Entries: 6 crystals with the cubic perovskite structure. For each, density and volume per atom as calculated with HSE06 (VASP).

| crystal | density (g/cm³) | volume per atom (Å³) |
|---|---|---|
| KNbSe3 | 4.689 | 26.130 |
| KNbS3 | 3.359 | 22.558 |
| KTaO3 | 7.018 | 12.685 |
| KNbO3 | 4.740 | 12.611 |
| BaZrO3 | 6.229 | 14.745 |
| SrGeO3 | 6.296 | 10.985 |

Crystals with a larger volume per atom mostly have a lower density. Exception: KNbSe3 has the larger volume per atom (26.130 Å³ vs 22.558 Å³ for KNbS3), but its density is higher (4.689 g/cm³ vs 3.359 g/cm³). Although KNbSe3 has more volume per atom than KNbS3, it is denser, because its atoms are heavier on average (73.78 u against 45.64 u).